For 6 sheets that contain zinc, I computed the layer spacing, minimum direct gap and energy above the bulk with the unnamed code at the r2SCAN+D3(BJ) level, and the results are collected in the following table.

```
crystal      form  layer spacing (Å)  minimum direct gap (eV)  energy above the bulk (J/m²)
ZnGa2S4  2 layers            12.1318                     1.79                          0.27
ZnSnSe2  2 layers             8.0217                     0.93                          0.37
ZnI2     2 layers             6.3045                     3.13                          0.21
ZnSn2O3  2 layers             4.7697                     1.87                          0.37
ZnSn3O4  3 layers             4.6404                     1.87                          0.49
ZnH2O2   3 layers             4.5383                     3.03                          0.66
```

The table shows a general trend of smaller layer spacings in crystals with higher energies above the bulk. Compared with ZnI2, ZnGa2S4 has a higher energy above the bulk, 0.27 J/m² against 0.21 J/m². Its layer spacing, however, is larger: 12.1318 Å for ZnGa2S4 and 6.3045 Å for ZnI2.